Table of minimum direct gaps, crystals of space group Fm-3m that contain oxygen

Calculated values of minimum direct gaps for 6 crystals of space group Fm-3m that contain oxygen follow. Method: MS2. Program: GPAW. Structures: relaxed with r2SCAN before these calculations. The column of mean atomic mass comes from the chemical formula alone.

| crystal | minimum direct gap (eV) | mean atomic mass (u) |
|---|---|---|
| CaV2O6 | 0.183 | 26.4 |
| SrV2O6 | 0.184 | 31.7 |
| MgV2O6 | 0.212 | 24.7 |
| V2CdO6 | 0.252 | 34.5 |
| Sr2ZrPbO6 | 3.143 | 57.0 |
| Sr2ZrSnO6 | 4.643 | 48.1 |

The largest minimum direct gap belongs to Sr2ZrSnO6, at 4.643 eV. The smallest minimum direct gap belongs to CaV2O6, at 0.183 eV. In most cases, the mean atomic mass is higher where the minimum direct gap is larger. One case against the trend: for MgV2O6 the minimum direct gap is 0.212 eV and the mean atomic mass is 24.7 u, for CaV2O6 the minimum direct gap is 0.183 eV and the mean atomic mass is 26.4 u. The larger minimum direct gap here comes with the lower mean atomic mass.